Each of the 8 crystals that contain tellurium below is given with its effective electron mass and effective hole mass. These were calculated with PBE+D3 in SIESTA 5.4.2. Before these calculations, all crystal structures had been relaxed with PBEsol.

| crystal | structure | electron mass (mₑ) | hole mass (mₑ) |
|---|---|---|---|
| CdTe | zinc blende | 0.069 | 0.17 |
| AlInHgTe4 | I-4 | 0.114 | 0.21 |
| MgCd3Te4 | P-43m | 0.101 | 0.23 |
| MgZn2Cd2Te5 | Imm2 | 0.101 | 0.23 |
| MgCdTe2 | P-4m2 | 0.129 | 0.30 |
| Zn4TeSeS2 | P3m1 | 0.141 | 0.30 |
| Mg3CdTe4 | P-43m | 0.155 | 0.36 |
| MgTe | zinc blende | 0.176 | 0.42 |

The effective hole mass ranges from 0.17 mₑ for CdTe to 0.42 mₑ for MgTe. A larger effective hole mass goes with a larger effective electron mass in most cases here.

This does not hold for MgCd3Te4 and AlInHgTe4. MgCd3Te4 has the larger effective hole mass of the two, 0.23 mₑ against 0.21 mₑ. Its effective electron mass of 0.101 mₑ is smaller than the 0.114 mₑ of AlInHgTe4. The 5 crystals that contain magnesium have a mean effective hole mass of 0.31 mₑ. The rest average 0.23 mₑ.